### A table of minimum direct gaps for crystals of three elements

We calculated the minimum direct gaps of 15 crystals of three elements with AM05, using Elk, and collect the results here. All calculations start from structures relaxed with r2SCAN. Note that the mean atomic mass comes from the formula alone, not from the calculations.

```
crystal	structure	minimum direct gap (eV)	mean atomic mass (u)
Cs2SnCl6	Fm-3m	2.676	66.4
Ca2MgSe3	P-3m1	2.642	56.9
Zn3BeS4	P3m1	2.609	41.7
Sr2SeS	P4/mmm	2.311	71.6
SrTiO3	cubic perovskite	2.173	36.7
Ca2SeS	P4/mmm	2.133	47.8
Ba2SeS	P4/mmm	2.086	96.4
Li3AgSe2	R-3m	1.462	47.8
TiRuTe	half-Heusler	1.206	92.2
ZrRuTe	half-Heusler	1.012	106.6
NaAuBr2	R-3m	0.946	94.9
Al4SbAs3	P-43m	0.693	56.8
CsSnI3	cubic perovskite	0.361	126.5
RbSnI3	cubic perovskite	0.324	117.0
KSnI3	cubic perovskite	0.306	107.7
```

As a rule, the mean atomic mass is lower where the minimum direct gap is larger, with some exceptions. One exception is Ba2SeS, with a minimum direct gap of 2.086 eV and a mean atomic mass of 96.4 u, compared with Al4SbAs3, with a minimum direct gap of 0.693 eV and a mean atomic mass of 56.8 u. Its minimum direct gap is larger, but its mean atomic mass is higher. Taking only the 3 crystals that contain iodine, the mean minimum direct gap is 0.330 eV. The remaining crystals average 1.829 eV.